Computed density of states near the Fermi level, maximum atomic spin moment and maximum shift of a host atom of point defects in crystals that contain vanadium

PBEsol calculations in the unnamed plane-wave code gave the density of states near the Fermi level, maximum atomic spin moment and maximum shift of a host atom listed here for 7 point defects in crystals that contain vanadium.

```
crystal,crystal structure,defect,DOS within 0.4 eV of the Fermi level (states/eV per atom),max. spin moment of an atom (μB),max. shift of a host atom (Å)
Hf2TiVO8,P2/m,"V-on-Hf antisite, cell of 24 atoms",0.30,0.82,0.143
NbVO4,I4_1md,"Nb vacancy, cell of 35 atoms",0.31,1.23,0.315
ZrVSe4,Pc,"Se vacancy (site 1 of 4), cell of 23 atoms",0.38,1.55,0.240
TiVO4,P-42_1m,"H interstitial, cell of 25 atoms",0.38,0.90,0.269
NbV2Te6,C2/m,"V interstitial, cell of 28 atoms",0.62,1.62,0.133
VAlCo2,Heusler,"Co vacancy, cell of 31 atoms",0.75,0.97,0.089
V2MnFe,P4/mmm,"Fe-on-V antisite, cell of 32 atoms",0.85,2.51,0.057
```

On the whole, a larger maximum shift of a host atom went with a lower density of states near the Fermi level in this table. The comparison of the H interstitial in TiVO4 with the V-on-Hf antisite in Hf2TiVO8 ran the other way. With 0.269 Å against 0.143 Å, the H interstitial in TiVO4 had the larger maximum shift of a host atom, yet its density of states near the Fermi level of 0.38 states/eV per atom was higher than the 0.30 states/eV per atom of the V-on-Hf antisite in Hf2TiVO8. In density of states near the Fermi level, the table spanned 0.30 states/eV per atom (the V-on-Hf antisite in Hf2TiVO8) to 0.85 states/eV per atom (the Fe-on-V antisite in V2MnFe). Averaged over the 3 crystals that contain oxygen, the density of states near the Fermi level was 0.33 states/eV per atom. For the rest it was 0.65 states/eV per atom.